Tungsten-doped crystals that contain carbon: distance to the site's neighbours, substitution energy and change in volume per atom

Listed here are 12 tungsten-doped crystals that contain carbon together with their distance to the site's neighbours, substitution energy and change in volume per atom, each value having been calculated at the MACE-MPA-0 level in MACE.

| crystal | crystal structure | defect | mean distance to neighbours (Å) | substitution energy (eV) | change in volume (%) |
|---|---|---|---|---|---|
| TiCrC2 | R-3m | W-doped, cell of 28 atoms | 2.1025 | −0.1 | 2.20 |
| TaNb3C3 | R3m | W-doped, cell of 28 atoms | 2.1198 | 0.7 | −0.67 |
| TaNbC2 | P-6m2 | W-doped, cell of 32 atoms | 2.1211 | 0.8 | −0.31 |
| Ta2GaC | P6_3/mmc | W-doped, cell of 32 atoms | 2.1632 | 1.0 | −0.63 |
| HfTi3C3N | R3m | W-doped, cell of 32 atoms | 2.1809 | 1.1 | −0.12 |
| TiTaC2 | R-3m | W-doped, cell of 32 atoms | 2.2024 | 1.3 | −0.49 |
| NbMoCN | P3m1 | W-doped, cell of 36 atoms | 2.2227 | 1.1 | −0.57 |
| Ta4NbC5 | C2/m | W-doped, cell of 30 atoms | 2.2331 | 1.5 | −0.34 |
| HfTiC2 | P4/mmm | W-doped, cell of 32 atoms | 2.2378 | 1.3 | −0.33 |
| HfTaNbC3 | I4mm | W-doped, cell of 30 atoms | 2.2384 | 1.2 | −0.66 |
| Hf3C2N | I4/mmm | W-doped, cell of 30 atoms | 2.2648 | 3.4 | −0.87 |
| Cr23C6 | Fm-3m | W-doped, cell of 29 atoms | 2.5808 | 1.1 | 1.17 |

As a rule, those crystals whose distance to the site's neighbours is larger also have a substitution energy that is higher. Not every pair follows the trend. W-doped Cr23C6, whose distance to the site's neighbours is larger than that of W-doped Ta4NbC5 (2.5808 Å versus 2.2331 Å), has a substitution energy of 1.1 eV, which is lower than the 1.5 eV found for W-doped Ta4NbC5. Averaged over the 3 crystals that contain nitrogen, the substitution energy is 1.9 eV. For the remaining crystals the average is 1.0 eV. The substitution energy is highest for W-doped Hf3C2N, with 3.4 eV, and lowest for W-doped TiCrC2, with −0.1 eV.

Each defect is taken to be neutral, and its energy is for atoms exchanged with the pure elements.